**Table of ionisation energy and band gap for films with (11-20) faces**

We calculated the ionisation energy and band gap of 9 films with (11-20) faces with HSE06@PBE in GPAW 26.7.0, and the table summarizes the results. The crystal structures had been relaxed with PBEsol before these calculations.

\begin{tabular}{lrrrr}
\hline
crystal & crystal structure & film & ionisation energy (eV) & band gap (eV) \\
\hline
CsBiF6(11-20) & R-3 & 4.0 Å & 11.28 & 5.7 \\
AgHF2(11-20) & R-3m & 3.7 Å & 8.00 & 4.5 \\
InAlSb2(11-20) & P3m1 & 11.2 Å & 5.04 & 1.3 \\
GaAlSb2(11-20) & R3m & 13.0 Å & 4.92 & 1.1 \\
MgCd2O3(11-20) & P3m1 & 5.1 Å & 6.75 & 2.5 \\
SiGe(11-20) & R-3m & 3.9 Å, H-capped & 5.39 & 2.8 \\
ZnCdSeS(11-20) & P3m1 & 4.0 Å & 6.79 & 3.5 \\
AlGaInAs3(11-20) & P3m1 & 4.1 Å & 5.71 & 2.3 \\
Al2O3(11-20) & R-3 & 9.6 Å & 8.65 & 5.5 \\
\hline
\end{tabular}

Crystals with a larger band gap mostly have a higher ionisation energy as well, though this is a tendency and not a strict rule. SiGe(11-20) and MgCd2O3(11-20) go against this trend. SiGe(11-20) has the larger band gap of the two (2.8 eV against 2.5 eV), yet its ionisation energy (5.39 eV) is lower than that of MgCd2O3(11-20) (6.75 eV). The ionisation energy is highest for CsBiF6(11-20) (11.28 eV) and lowest for GaAlSb2(11-20) (4.92 eV).